## Crystals that contain barium: longitudinal speed of sound, static permittivity and Poisson's ratio

The table below lists the longitudinal speed of sound, static permittivity and Poisson's ratio of 7 crystals that contain barium. All values were calculated with PBEsol in VASP 6.6.1.

\begin{tabular}{lrrr}
\hline
crystal & longitudinal speed of sound (km/s) & static relative permittivity & Poisson's ratio \\
\hline
Ba3SrCl8 (Pm-3m) & 3.843 & 8 & 0.3286 \\
Ba2Cu2O3 (C2/m) & 3.807 & 11 & 0.3441 \\
BaSrCu2S2F2 (P4mm) & 4.680 & 13 & 0.2932 \\
BaLiF3 (cubic perovskite) & 5.151 & 15 & 0.2503 \\
BaSrTaAlO6 (F-43m) & 6.729 & 24 & 0.2450 \\
Ba2HfPbO6 (I4/m) & 4.930 & 29 & 0.3524 \\
Ba2CaMoO6 (Fm-3m) & 6.073 & 40 & 0.2685 \\
\hline
\end{tabular}

The highest Poisson's ratio in this set belongs to Ba2HfPbO6 (0.3524) and the lowest to BaSrTaAlO6 (0.2450). Crystals with a higher Poisson's ratio tend to have a lower longitudinal speed of sound. The Poisson's ratio of Ba2HfPbO6 is higher than that of Ba3SrCl8, 0.3524 compared with 0.3286, and still its longitudinal speed of sound is higher: 4.930 km/s for Ba2HfPbO6, 3.843 km/s for Ba3SrCl8.